Calculated values, revPBE in GPAW: distance to the site's neighbours and change in volume per atom for 9 point defects in crystals that contain silicon, one row per crystal.

```
crystal,crystal structure,defect,mean distance to neighbours (Å),change in volume (%)
Si3SnC4,P-43m,"Ga-doped, cell of 32 atoms",2.0473,-1.36
Si2GeC,P3m1,6.25% Ga,2.1902,0.52
Si5Ge3,P3m1,"P-doped, cell of 32 atoms",2.4076,-0.72
NiSi2,fluorite,"As-doped, cell of 24 atoms",2.4395,1.85
Si,diamond,"As-doped, cell of 32 atoms",2.4574,0.03
Si3Ge,Pmm2,11.1% Ga,2.4734,2.02
PtSi,Pnma,25% Al,2.6560,0.52
V3Si,Pm-3n,25% As,2.6785,0.55
TiSiGe,P2,25% Sc,2.9654,3.77
```

The distance to the site's neighbours and the change in volume per atom tend to rise together in this table, although a few rows break the pattern. PtSi with 25% Al and As-doped NiSi2 do not fit the trend: distance to the site's neighbours 2.6560 Å against 2.4395 Å, yet change in volume per atom 0.52 % against 1.85 %, so the change in volume per atom of PtSi with 25% Al is smaller. Similar distance to the site's neighbours, different change in volume per atom: P-doped Si5Ge3 has 2.4076 Å and -0.72 %, As-doped NiSi2 has 2.4395 Å and 1.85 %. TiSiGe with 25% Sc has the largest distance to the site's neighbours in the table (2.9654 Å), and Ga-doped Si3SnC4 has the smallest distance to the site's neighbours (2.0473 Å).